### Calculated mean nearest-neighbour distance, minimum direct gap and density for crystals that contain copper

Listed below are the mean nearest-neighbour distance, minimum direct gap and density of 16 crystals that contain copper, as calculated with PW91 in SIESTA. Unlike the other columns, the mean atomic mass is simply worked out from the formula.

```
crystal	mean nearest-neighbour distance (Å)	mean atomic mass (u)	minimum direct gap (eV)	density (g/cm³)
Na3CuBr4 (P-43m)	2.62	56.5	1.93	2.974
Na3CuI4 (P-43m)	2.81	80.0	2.36	3.372
Na2LiCuSe2 (P-6m2)	2.68	45.7	0.46	3.657
CuCl (wurtzite)	2.36	49.5	0.94	4.030
Rb2Ti2Cu2PN3 (Fmm2)	2.22	46.7	0.97	4.055
LiCuO (I4/mmm)	1.90	28.8	1.74	4.063
NaLiCu2Se2 (P4mm)	2.67	52.5	0.37	4.764
CuSbS2 (Pnma)	2.37	62.4	0.86	4.772
AlCuO2 (R-3m)	1.89	30.6	2.73	4.957
AlCuTe2 (I-42d)	2.64	86.4	1.10	5.020
ScInCu2O4 (P2/m)	1.93	43.9	1.25	5.289
BaCu2S2 (I4/mmm)	2.60	65.7	0.54	5.569
GaCuO2 (P6_3/mmc)	1.91	41.3	1.41	6.003
InCuO2 (R-3m)	1.95	52.6	0.49	6.053
BaCu2Se2 (I4/mmm)	2.72	84.5	0.51	6.345
Cu2PbO2 (C2/c)	1.97	73.3	0.75	7.855
```

On the whole, a larger mean nearest-neighbour distance tends to come with a higher mean atomic mass. Na2LiCuSe2 and Cu2PbO2 go against this tendency. With a mean nearest-neighbour distance of 2.68 Å, Na2LiCuSe2 is above Cu2PbO2 (1.97 Å), while the mean atomic mass of Na2LiCuSe2, 45.7 u, is lower than that of Cu2PbO2, 73.3 u. Na3CuI4 has the largest mean nearest-neighbour distance of all entries (2.81 Å), while AlCuO2 has the smallest (1.89 Å). NaLiCu2Se2 has a mean nearest-neighbour distance of 2.67 Å and AlCuTe2 one of 2.64 Å, nearly the same. The mean atomic mass, however, comes out as 52.5 u for NaLiCu2Se2 and 86.4 u for AlCuTe2.